Elemental crystals: density, density of states near the Fermi level, Fermi velocity and volume per atom

We look at 6 elemental crystals. Their density, density of states near the Fermi level, Fermi velocity and volume per atom were calculated with revPBE+D3(BJ). The code was Quantum ESPRESSO 7.5.

| crystal | structure | density (g/cm³) | DOS within 0.2 eV of the Fermi level (states/eV per atom) | mean Fermi velocity (×10⁵ m/s) | volume per atom (Å³) |
|---|---|---|---|---|---|
| Si | I4_1/amd | 3.269 | 0.35 | 12.525 | 14.27 |
| Ge | I4_1/amd | 6.643 | 0.38 | 13.638 | 18.16 |
| Al | hcp | 2.898 | 0.40 | 14.767 | 15.46 |
| Sn | I4_1/amd | 7.374 | 0.47 | 12.932 | 26.73 |
| Se | Pm-3m | 6.162 | 0.47 | 16.536 | 21.28 |
| Te | Pm-3m | 6.957 | 0.52 | 16.474 | 30.46 |

The highest Fermi velocity in the table belongs to Se. The lowest belongs to Si. There is a tendency here. A higher Fermi velocity mostly means a higher density of states near the Fermi level. Al and Sn are one exception. The Fermi velocity of Al is higher (14.767 ×10⁵ m/s against 12.932 ×10⁵ m/s). But its density of states near the Fermi level is lower (0.40 states/eV per atom against 0.47 states/eV per atom).